# Crystals that contain aluminium: minimum direct gaps

We calculated the minimum direct gaps of 9 crystals that contain aluminium. The method was RPBE. The calculations ran in Quantum ESPRESSO 7.5. These calculations start from structures relaxed with PBE. The mean atomic mass is not a result of the calculations. It follows from the formula. These calculations do not settle whether each crystal can be made. Several may exist only on paper.

```
crystal      structure  mean atomic mass (u)  minimum direct gap (eV)
AlIn2N3          I-4m2                 49.77                      0.5
Al2Ga5As5P2        R3m                 59.94                      0.8
AlGa2Sb3          P3m1                 88.62                      0.2
Al3Ga5O12           P1                 31.08                      3.3
SrTiAl2O6         Imm2                 28.54                      2.1
AlGa2P3           P3m1                 43.23                      1.9
AlIn2P3          I-4m2                 58.26                      1.2
VAlSn2O8           I-4                 36.94                      1.5
Al3In5O12           P1                 42.35                      2.0
```

- The largest minimum direct gap in the table belongs to Al3Ga5O12, at 3.3 eV. The smallest belongs to AlGa2Sb3, at 0.2 eV.
- Compare the mean atomic mass with the minimum direct gap. Where the mean atomic mass is higher, the minimum direct gap tends to be smaller.
- Compare Al2Ga5As5P2 with AlIn2N3. Al2Ga5As5P2 has a mean atomic mass of 59.94 u, AlIn2N3 one of 49.77 u. Still, Al2Ga5As5P2 has a larger minimum direct gap, with 0.8 eV against 0.5 eV.
- The mean minimum direct gap is 2.2 eV for the 4 crystals that contain oxygen. It is 0.9 eV for the others.